Calculated values of density of states near the Fermi level and substitution energy for 10 niobium-doped crystals follow. All runs used PBEsol in VASP.

```
crystal   crystal structure                      defect  DOS within 0.4 eV of the Fermi level (states/eV per atom)  substitution energy (eV)
MoSiC2                 P3m1  Nb-doped, cell of 32 atoms                                                        0.4                     -0.57
WMo3C4                 Imm2  Nb-doped, cell of 32 atoms                                                        0.2                     -0.03
GeSn2C                  R3m  Nb-doped, cell of 28 atoms                                                        0.3                      0.04
Hf2Ge                I4/mcm  Nb-doped, cell of 24 atoms                                                        0.4                      0.30
VWN2                   Pmm2  Nb-doped, cell of 32 atoms                                                        0.4                      0.31
TaCrO4                 Cmmm  Nb-doped, cell of 24 atoms                                                        0.2                      0.49
Zr3HfC4               Pm-3m  Nb-doped, cell of 32 atoms                                                        0.2                      0.63
Ta2V3Mn                R-3m  Nb-doped, cell of 24 atoms                                                        0.6                      0.76
ZrCuSiAs             P4/nmm  Nb-doped, cell of 32 atoms                                                        0.2                      1.24
Zr2HfN3               P-3m1  Nb-doped, cell of 24 atoms                                                        0.3                      1.50
```

There is no evident relation between density of states near the Fermi level and substitution energy in these data. Averaged over the 3 crystals that contain zirconium, the substitution energy is 1.12 eV. The remaining crystals average 0.19 eV. Nb-doped Zr2HfN3 has the highest substitution energy in the table (1.50 eV), and Nb-doped MoSiC2 has the lowest (-0.57 eV).